For 8 crystals that contain sulfur, the table gives the formation energy, bulk modulus and shear modulus. These are calculated values, obtained with SevenNet-l3i5+D3(BJ) in SevenNet 0.13.0. These results do not show that every listed crystal can be made. Several may exist only on paper.

| crystal | formation energy (eV/atom) | bulk modulus (GPa) | shear modulus (GPa) |
|---|---|---|---|
| Al4Te2SeS (P3m1) | -0.479 | 26.5 | 11 |
| ZrHfSe3S (Pm) | -1.410 | 37.5 | 21 |
| Sc2AlGaS6 (Cm) | -1.434 | 67.3 | 29 |
| Bi2Sb2Te2Se3S (Cm) | -0.284 | 38.6 | 16 |
| Al6Cd4SO12 (I-43m) | -2.352 | 101.1 | 32 |
| HfSn2Se4S2 (Cm) | -0.752 | 31.7 | 17 |
| Ti2SN2 (Cmc2_1) | -1.278 | 38.6 | 16 |
| Bi4SeS5 (Pm) | -0.464 | 37.2 | 18 |

The formation energy mostly runs against the shear modulus. Crystals whose shear modulus is higher generally show a lower formation energy. There are exceptions, Bi4SeS5 among them. Its shear modulus (18 GPa) is higher than that of Ti2SN2 (16 GPa), while its formation energy (-0.464 eV/atom) is higher than that of Ti2SN2 (-1.278 eV/atom). The 5 crystals that contain selenium have a mean formation energy of -0.678 eV/atom. The others average -1.688 eV/atom. The highest formation energy in the table belongs to Bi2Sb2Te2Se3S, at -0.284 eV/atom. At the other end, Al6Cd4SO12 has the lowest formation energy, at -2.352 eV/atom.